**Calculated mean nearest-neighbour distance, lattice parameter b and effective electron mass of crystals of space group Pm that contain selenium**

This table brings together 6 crystals of space group Pm that contain selenium and reports their mean nearest-neighbour distance, lattice parameter b and effective electron mass, which we compute with vdW-DF-C09 in SIESTA. The mean atomic mass in the table follows from the formula and not from the calculations.

| crystal | mean nearest-neighbour distance (Å) | b (Å) | electron mass (mₑ) | mean atomic mass (u) |
|---|---|---|---|---|
| Sn4Se3S | 2.76 | 4.1716 | 0.136 | 92.98 |
| Bi4SeS5 | 2.81 | 4.0638 | 0.157 | 107.52 |
| Ge4Se3S | 2.57 | 3.8650 | 0.199 | 69.94 |
| ScSb3Te5Se | 2.90 | 4.2039 | 0.222 | 112.72 |
| Bi4Se3SCl4 | 2.84 | 4.0299 | 0.319 | 103.89 |
| Bi4SeS3Cl4 | 2.79 | 4.0271 | 0.405 | 96.07 |

- At the top of the range in lattice parameter b stands ScSb3Te5Se with 4.2039 Å. At the bottom stands Ge4Se3S with 3.8650 Å.
- A larger lattice parameter b usually goes with a higher mean atomic mass, although the trend is not strict.
- Compare Sn4Se3S with Bi4Se3SCl4: the lattice parameter b of Sn4Se3S, 4.1716 Å, exceeds that of Bi4Se3SCl4, 4.0299 Å, yet the mean atomic mass of Sn4Se3S, 92.98 u, is lower than the 103.89 u of Bi4Se3SCl4.